Crystals that contain carbon, calculated Fermi velocity and density of states near the Fermi level

The following Fermi velocity and density of states near the Fermi level of 16 crystals that contain carbon come from calculations I ran in ABINIT with PBE. Structural relaxation was done separately, with PBEsol, before these runs. The mean atomic mass is not a calculated result but follows directly from the formula.

```
crystal          mean Fermi velocity (×10⁵ m/s)  DOS within 0.2 eV of the Fermi level (states/eV per atom)  mean atomic mass (u)
HfMoC (P3m1)                              2.178                                                       0.65                  95.5
VSiC2 (P3m1)                              2.326                                                       0.56                  25.8
Ti2SiC (Pmm2)                             2.366                                                       0.57                  34.0
TiNbCN (P3m1)                             2.451                                                       0.73                  41.7
TiRuCN (P3m1)                             2.937                                                       0.47                  43.7
TaNbC2 (Imm2)                             3.260                                                       0.81                  74.5
TaMoC2 (Imm2)                             3.327                                                       0.59                  75.2
TaNbC2 (P-6m2)                            3.551                                                       0.81                  74.5
NbC (WC type)                             3.722                                                       0.80                  52.5
V2CO (R-3m)                               4.002                                                       0.53                  32.5
HfMoCN (R3m)                              5.307                                                       0.37                  75.1
Si3C (P3m1)                               5.640                                                       0.24                  24.1
ZrNbC2 (R-3m)                             6.344                                                       0.31                  52.0
HfTiCN (R3m)                              6.634                                                       0.29                  63.1
GeSnCS (R3m)                              7.057                                                       0.27                  58.9
NbC (rock salt)                           8.177                                                       0.36                  52.5
```

Where the density of states near the Fermi level is higher, the Fermi velocity tends to be lower. TaNbC2 (P-6m2) goes against this. Its density of states near the Fermi level is higher than that of VSiC2 (0.81 states/eV per atom against 0.56 states/eV per atom), yet its Fermi velocity is higher (3.551 ×10⁵ m/s against 2.326 ×10⁵ m/s). NbC (rock salt) has the highest Fermi velocity in the table, at 8.177 ×10⁵ m/s, and HfMoC the lowest, at 2.178 ×10⁵ m/s.